Table of density, shear modulus, volume per atom and maximum zone-centre phonon frequency without LO shift for crystals of space group Pm

Calculated density, shear modulus, volume per atom and maximum zone-centre phonon frequency without LO shift for 12 crystals of space group Pm. Method PET-OMat-S+D3(BJ), program UPET. Calculations like these say nothing about whether each crystal can actually be made. Some of them exist only on paper.

```
crystal        density (g/cm³)  shear modulus (GPa)  volume per atom (Å³)  max. phonon at Γ, no LO shift (cm⁻¹)
Cd3Hg3Te4S2               6.61                   13                  31.7                                   261
Mg3Cd3Te4S2               4.52                   13                  30.1                                   360
Mn3HgSeS3                 4.84                   14                  23.2                                   291
Bi2Sb2Te3Se3              7.04                   18                  30.2                                   171
TiSn3Se5S3                5.27                   19                  23.5                                   315
Zn3HgSe4                  6.10                   22                  24.3                                   227
MnCdCu4Si2Se8             5.33                   23                  21.6                                   413
Al3Ga2InSb6               4.93                   26                  29.9                                   326
ZnCdCu4Si2Se8             5.41                   27                  21.5                                   417
WMoSe2S2                  7.42                   37                  18.7                                   428
Hf5GeN8                   8.42                   46                  15.2                                   873
AlGa3In4N8                6.25                   74                  13.4                                   736
```

Where the shear modulus is higher, the volume per atom is mostly smaller. Counterexample: shear modulus of Al3Ga2InSb6 is higher than that of Mn3HgSeS3 (26 GPa, 14 GPa), yet the volume per atom of Al3Ga2InSb6 is larger (29.9 Å³, 23.2 Å³). The 3 crystals that contain tellurium average 15 GPa in shear modulus. The others average 32 GPa.